This table collects calculated gap between filled and empty levels, distance to the site's neighbours and change in volume per atom for 10 silicon-doped crystals that contain oxygen, obtained with PBEsol in the unnamed code.

| crystal | crystal structure | defect | gap between filled and empty levels (eV) | mean distance to neighbours (Å) | change in volume (%) |
|---|---|---|---|---|---|
| YNbGe2O8 | I-4 | Si-doped, cell of 24 atoms | 2.719 | 1.68 | -1.66 |
| GaInO3 | Cm | Si-doped, cell of 30 atoms | 0.000 | 1.83 | -1.85 |
| ZrO2 | P2_1/c | Si-doped, cell of 24 atoms | 0.857 | 2.27 | 2.69 |
| SrTiO3 | I4/mcm | Si-doped, cell of 40 atoms | 0.064 | 2.34 | 4.96 |
| Ta2O5 | Cmmm | Si-doped, cell of 28 atoms | 0.000 | 1.72 | 2.59 |
| ScGaIn2O6 | R3 | Si-doped, cell of 40 atoms | 0.000 | 1.85 | -0.85 |
| WO3 | P4/nmm | Si-doped, cell of 32 atoms | 0.000 | 1.77 | -3.71 |
| In2Ge2O7 | Fd-3m | Si-doped, cell of 44 atoms | 1.320 | 1.80 | -1.17 |
| Mg2TiGeO6 | R3 | Si-doped, cell of 40 atoms | 3.309 | 1.82 | -1.25 |
| AlGa2InO6 | R3 | Si-doped, cell of 40 atoms | 0.000 | 1.86 | 0.11 |

With a distance to the site's neighbours of 1.83 Å, Si-doped GaInO3 is close to Si-doped Mg2TiGeO6 at 1.82 Å. The gap between filled and empty levels of Si-doped GaInO3, 0.000 eV, differs clearly from the 3.309 eV of Si-doped Mg2TiGeO6. In this set, the gap between filled and empty levels does not follow the distance to the site's neighbours in any clear way.